### Calculated electron affinity, minimum direct gap and ionisation energy of sheets that contain oxygen

For each of 7 sheets that contain oxygen, the table gives electron affinity, minimum direct gap and ionisation energy. Values are results of PBE calculations carried out with CP2K 2026.2. The crystal structures had been relaxed with PBE+D3(BJ) before these calculations.

| crystal | form | electron affinity (eV) | minimum direct gap (eV) | ionisation energy (eV) |
|---|---|---|---|---|
| CdMoTeO6 | 2 layers | 5.198 | 3.18 | 8.31 |
| Nb2O5 | 2 layers | 6.545 | 2.81 | 9.28 |
| TaVO5 | single layer | 6.812 | 2.16 | 8.72 |
| PtO2 | parallel, O over a deeper O | 5.424 | 2.02 | 6.92 |
| WO2 | 4 layers | 5.346 | 1.60 | 6.44 |
| WMoO4 | 2 layers | 5.410 | 1.57 | 6.38 |
| NbIBrO | 2 layers | 4.800 | 0.89 | 5.55 |

A larger electron affinity mostly goes with a higher ionisation energy in this set. The tendency does not hold for WMoO4 compared with CdMoTeO6. With a larger electron affinity (5.410 eV, against 5.198 eV for CdMoTeO6), WMoO4 has a lower ionisation energy, 6.38 eV against 8.31 eV. In this table the electron affinity is largest for TaVO5 and smallest for NbIBrO, with values of 6.812 eV and 4.800 eV.